**A table of crystals that contain sulfur with maximum zone-centre phonon frequency without LO shift, mean nearest-neighbour distance and elastic constant C13**

Here are 6 crystals that contain sulfur. We calculated their maximum zone-centre phonon frequency without LO shift, mean nearest-neighbour distance and elastic constant C13 with PET-OMAD-S, using UPET. The mean atomic mass isn't a calculated result. It follows straight from the formula.

```json
[
  {"crystal": "Cu4TeSeS2", "structure": "R3m", "max. phonon at Γ, no LO shift (cm⁻¹)": 338, "mean nearest-neighbour distance (Å)": 2.27, "C13 (GPa)": 68.6, "mean atomic mass (u)": 66},
  {"crystal": "LiInS2", "structure": "I-42d", "max. phonon at Γ, no LO shift (cm⁻¹)": 376, "mean nearest-neighbour distance (Å)": 2.43, "C13 (GPa)": 33.9, "mean atomic mass (u)": 46},
  {"crystal": "Mg2Hg2SeS3", "structure": "P3m1", "max. phonon at Γ, no LO shift (cm⁻¹)": 341, "mean nearest-neighbour distance (Å)": 2.50, "C13 (GPa)": 38.1, "mean atomic mass (u)": 78},
  {"crystal": "Li2Mg3As2S", "structure": "P4/mmm", "max. phonon at Γ, no LO shift (cm⁻¹)": 407, "mean nearest-neighbour distance (Å)": 2.60, "C13 (GPa)": 29.0, "mean atomic mass (u)": 34},
  {"crystal": "Ge2SeS", "structure": "R-3m", "max. phonon at Γ, no LO shift (cm⁻¹)": 187, "mean nearest-neighbour distance (Å)": 2.70, "C13 (GPa)": 53.1, "mean atomic mass (u)": 64},
  {"crystal": "AgSbSeS", "structure": "R3m", "max. phonon at Γ, no LO shift (cm⁻¹)": 211, "mean nearest-neighbour distance (Å)": 2.73, "C13 (GPa)": 56.1, "mean atomic mass (u)": 85}
]
```

The elastic constant C13 runs from 29.0 GPa for Li2Mg3As2S up to 68.6 GPa for Cu4TeSeS2. Put the elastic constant C13 next to the maximum zone-centre phonon frequency without LO shift. Mostly, when one goes up, the other goes down. But look at Cu4TeSeS2 and Ge2SeS. Cu4TeSeS2 has the higher elastic constant C13, 68.6 GPa against 53.1 GPa. Yet its maximum zone-centre phonon frequency without LO shift is higher: 338 cm⁻¹ against 187 cm⁻¹.